Calculated values (LDA, GPAW) of the effective electron mass and effective hole mass are tabulated for 11 sheets that contain tin. Prior to these calculations, all structures had been relaxed with PBE+D3(BJ).

| crystal | form | electron mass (mₑ) | hole mass (mₑ) |
|---|---|---|---|
| GeSn3Se4S4 | single layer | 0.366 | 0.948 |
| SnSeS | single layer | 0.336 | 0.355 |
| GeSn2Se4S2 | single layer | 0.338 | 0.367 |
| Sn2SeS3 | single layer | 0.347 | 0.439 |
| Sn3Se5S | 2 layers | 0.305 | 0.354 |
| PtSnSeS3 | single layer | 0.491 | 0.491 |
| PtSnSe2S2 | 3 layers | 0.873 | 0.516 |
| TiSn2S6 | 2 layers | 0.965 | 0.303 |
| SnS2 | 3 layers | 0.373 | 1.752 |
| GeSnS4 | 2 layers | 0.385 | 0.515 |
| HfSn2S6 | 2 layers | 1.164 | 0.374 |

No clear relation between the effective electron mass and the effective hole mass is seen in this table. Mean effective electron mass: 0.437 mₑ for the 7 crystals that contain selenium, 0.722 mₑ for all others. For GeSn3Se4S4 and SnS2, the effective electron masses nearly coincide at 0.366 mₑ and 0.373 mₑ, whereas the effective hole mass is 0.948 mₑ for GeSn3Se4S4 and 1.752 mₑ for SnS2.